Crystals that contain rhenium: density, volume per atom and density of states near the Fermi level

For 9 crystals that contain rhenium, the table gives the density, volume per atom and density of states near the Fermi level that VASP 6.6.1 yields at the PBE level.

| crystal | structure | density (g/cm³) | volume per atom (Å³) | DOS within 0.2 eV of the Fermi level (states/eV per atom) |
|---|---|---|---|---|
| VRe3P4 | Pmm2 | 10.867 | 14.01 | 0.41 |
| NiRe3 | P6_3/mmc | 18.538 | 13.82 | 0.41 |
| VIr6Re | P-6m2 | 20.182 | 14.30 | 0.68 |
| InAgRe2 | P4/mmm | 14.633 | 16.88 | 1.13 |
| BaReBi2 | I-4m2 | 9.983 | 30.83 | 0.82 |
| Ta2RuRe | Heusler | 16.636 | 16.20 | 0.67 |
| ReW3 | Pm-3n | 19.343 | 15.83 | 0.86 |
| V2RuRe | Heusler | 11.723 | 13.78 | 0.98 |
| ZnRe | CsCl type | 14.809 | 14.11 | 0.89 |

In this table, the density of states near the Fermi level and the volume per atom show no clear relation. At 30.83 Å³, the volume per atom of BaReBi2 exceeds that of every other crystal here, and at 13.78 Å³, the volume per atom of V2RuRe falls below all the rest.